This table contains calculated values of the mean nearest-neighbour distance and density for 13 crystals of three elements. The calculations were made with PET-OMat-S in UPET. The mean atomic mass column follows directly from the formula, not from the calculations.

```
crystal	structure	mean nearest-neighbour distance (Å)	density (g/cm³)	mean atomic mass (u)
Cd2SiO4	I-42d	1.8208	5.2	45.27
Si4GeC3	P6_3mc	1.9825	3.6	27.63
TiTaC2	R3m	2.0616	7.7	63.21
YCo3B2	P6/mmm	2.2207	7.3	47.89
Mn2ZnSe4	spinel	2.5109	5.3	70.16
Al4Ni3Ag	Im-3m	2.5715	6.2	48.98
Mg2TeSe	I-42d	2.6611	3.5	63.80
NaInS2	R-3m	2.7302	3.9	50.48
NbWMo	Cmcm	2.7413	12.4	124.23
ScTi2V	Pmm2	2.7513	4.5	47.91
LiInTe2	R3m	2.7620	4.6	94.24
InAgSn	Cm	3.0998	7.9	113.80
HfCdBi2	R-3m	3.2350	10.4	177.22
```

- The mean nearest-neighbour distance ranges from 1.8208 Å for Cd2SiO4 to 3.2350 Å for HfCdBi2.
- The mean atomic mass mostly increases along with the mean nearest-neighbour distance.
- An exception is ScTi2V: its mean nearest-neighbour distance is larger than that of Mn2ZnSe4 (2.7513 Å against 2.5109 Å), yet its mean atomic mass is lower (47.91 u against 70.16 u).
- For NaInS2 and NbWMo, the mean nearest-neighbour distance is almost the same (2.7302 Å, 2.7413 Å), whereas the mean atomic mass is clearly different (50.48 u, 124.23 u).